## Band gap and formation energy in a set of crystals of space group R3m

The following table contains calculated values: the band gap and formation energy of 12 crystals of space group R3m, obtained with HSE06 in VASP. The column with the mean atomic mass requires no calculation, since it is determined by the formula alone.

| crystal | band gap (eV) | formation energy (eV/atom) | mean atomic mass (u) |
|---|---|---|---|
| AgAsSe2 | 0.47 | -0.05 | 85.18 |
| ZnIn4As4S | 0.58 | -0.43 | 85.64 |
| SnPb4TeSe4 | 0.64 | -0.54 | 139.10 |
| Al2Ga3SbP4 | 0.69 | -0.49 | 50.88 |
| Zn3Hg2Se4S | 0.93 | -0.62 | 94.53 |
| ZnInAsSe | 0.97 | -0.58 | 83.52 |
| ZnCd4Te4Se | 1.26 | -0.61 | 110.44 |
| In4CdP4S | 1.34 | -0.40 | 72.76 |
| Mg2Zn3TeSe4 | 1.53 | -0.97 | 68.82 |
| ZnAl4As4S | 2.20 | -0.70 | 50.51 |
| MgCdSe2 | 2.28 | -1.08 | 73.66 |
| KNO3 | 5.12 | -1.00 | 20.22 |

Of the crystals listed, KNO3 has the largest band gap, 5.12 eV, and AgAsSe2 the smallest, 0.47 eV. A tendency can be seen in the table: a larger band gap mostly comes with a lower formation energy. An exception is In4CdP4S. Its band gap of 1.34 eV exceeds the 0.64 eV of SnPb4TeSe4, but its formation energy, -0.40 eV/atom, is higher than that of SnPb4TeSe4, -0.54 eV/atom.

Whether all of these crystals can actually be made is not shown by calculations of this kind, and some of them exist only on paper.